We consider 18 crystals that contain oxygen. Their density and volume per atom, given in the table, are results of TM calculations carried out in VASP.

| crystal | structure | density (g/cm³) | volume per atom (Å³) |
|---|---|---|---|
| LiNbO3 | R3c | 4.66 | 10.5 |
| LiInO2 | R-3m | 5.88 | 10.9 |
| HfO2 | P4_2/nmc | 10.62 | 11.0 |
| ZrHf3O8 | Amm2 | 9.45 | 11.1 |
| Hf3TiO8 | Immm | 8.21 | 12.0 |
| NbInO4 | P2/c | 6.18 | 12.2 |
| CeSnO4 | R-3m | 7.27 | 12.3 |
| SnO2 | rutile | 6.78 | 12.3 |
| K2ZrRuO6 | Fm-3m | 4.72 | 12.9 |
| Cd2BiSbO6 | R3 | 7.90 | 13.7 |
| Sr2MoO4 | I4/mmm | 5.63 | 14.1 |
| Sr2WO4 | I4/mmm | 7.05 | 14.2 |
| SrCu2O2 | I4_1/amd | 5.72 | 14.3 |
| Ba2ScSnO6 | Fm-3m | 6.12 | 14.5 |
| Pb2Bi2O7 | Fd-3m | 9.59 | 14.9 |
| Ba2ZrPbO6 | Fm-3m | 7.25 | 15.3 |
| Sc2AsO | R-3m | 4.89 | 15.3 |
| BaPbO3 | cubic perovskite | 8.15 | 16.0 |

Among these crystals, HfO2 has the highest density and LiNbO3 the lowest. In this table, the density and the volume per atom show no clear relation to each other. The relation needed here is simple. Density is the mean atomic mass divided by the volume per atom, and when these are in u and Å³ respectively, the factor 1.6605 gives the density in g/cm³.